For this report I calculated the band gap on the k-point mesh and net spin moment per atom of 12 crystals of four elements with r2SCAN, using VASP 6.6.1, and the results are collected in the table. The crystal structures used here had already been relaxed with PBE+U. Gaps under 0.1 eV are given as zero. Calculations like these do not show whether all of these crystals can actually be made, and some of them exist only on paper.

```
crystal	structure	gap on the k-point mesh (eV)	net moment per atom (μB)
NaCrTl2F6	Fm-3m	3.12	0.300
Lu3ScV4O16	C222	2.96	0.000
BaFe2Ge2O8	P-3c1	2.65	0.000
Rb2ZrMn3F12	R-3m	2.40	0.278
SrV2Sb2O7	R32	1.52	0.000
KVCoO4	Pnma	1.45	0.000
SrCa4Fe2O8	I4/mmm	1.05	0.000
Ba3CoRuO6	C2/c	0.73	0.455
Mg3VNi3O8	C2/m	0.59	0.467
FeCoAg2F7	Ima2	0.36	0.182
SrYNiO4	Pnma	0.18	0.143
V3CrHgO10	C2/m	0.13	0.133
```

For these crystals, knowing the band gap on the k-point mesh does not tell me much about the net spin moment per atom. Averaged over the 3 crystals that contain strontium, the net spin moment per atom is 0.048 μB. For the remaining crystals the average is 0.202 μB.